Calculations with LDA in Quantum ESPRESSO give the surface energy and work function for the 6 films that contain molybdenum in the table below.

```
crystal,crystal structure,film,surface energy (J/m²),work function (eV)
MoP(11-20),WC type,4.8 Å,2.732,5.00
W2MoSi5Ge(010),Fmm2,13.6 Å,2.688,4.60
MoN(10-10),NiAs type,10.0 Å,1.841,4.51
WMo2C3(11-20),P-6m2,8.6 Å,4.090,4.72
Nb2W2Mo(100),C2/m,19.4 Å,3.105,3.89
TiTaWMo(010),Cmm2,6.8 Å,2.891,5.01
```

The work function is largest for TiTaWMo(010), at 5.01 eV, and smallest for Nb2W2Mo(100), at 3.89 eV. Knowing the work function of a crystal in this table tells us little about its surface energy.